# Calculated mean nearest-neighbour distance and density for crystals of space group R3m

Calculations with PBE in VASP 6.6.1 gave mean nearest-neighbour distance and density for 14 crystals of space group R3m, as tabulated below. The mean atomic mass is not a calculated result. It follows from the formula.

```
crystal         mean nearest-neighbour distance (Å)  mean atomic mass (u)  density (g/cm³)
SiSn2Pb7                                       2.90                171.59              7.1
LiBiTe2                                        2.87                117.78              5.0
Y2Pt2SbP                                       2.73                120.12              8.8
ZnIn3Pt2                                       2.72                133.33             10.3
Hg2SeS                                         2.63                128.05              7.4
AlGa3In4Sb4As4                                 2.59                 92.63              5.2
ZnHg4S5                                        2.52                102.80              6.7
Al6GaAs7                                       2.48                 54.00              3.8
Si2Ge2Sn                                       2.48                 64.03              4.3
LiScS2                                         2.40                 29.00              2.1
Co2PtRuSi8                                     2.34                 53.22              6.2
ZrTi2Cr2N5                                     2.12                 36.10              6.1
MgCo4O5                                        1.95                 34.00              4.9
Al3CoN                                         1.90                 30.78              3.9
```

- The highest density in the table belongs to ZnIn3Pt2 at 10.3 g/cm³, the lowest to LiScS2 at 2.1 g/cm³.
- Crystals with a higher mean atomic mass mostly have a higher density as well.
- An exception: LiBiTe2 has a mean atomic mass of 117.78 u against 53.22 u for Co2PtRuSi8, so the higher value, but a density of 5.0 g/cm³ against 6.2 g/cm³, which is lower.
- With a volume per atom of 38.9 Å³ against 14.2 Å³, the atoms of LiBiTe2 take up more room than those of Co2PtRuSi8. This more than compensates for their higher mass and makes LiBiTe2 the less dense crystal.
- Averaged over the 3 crystals that contain platinum, density is 8.4 g/cm³. Over the other crystals it is 5.1 g/cm³.
- With almost equal mean atomic mass (117.78 u, 120.12 u), LiBiTe2 and Y2Pt2SbP still differ in density, at 5.0 g/cm³ and 8.8 g/cm³.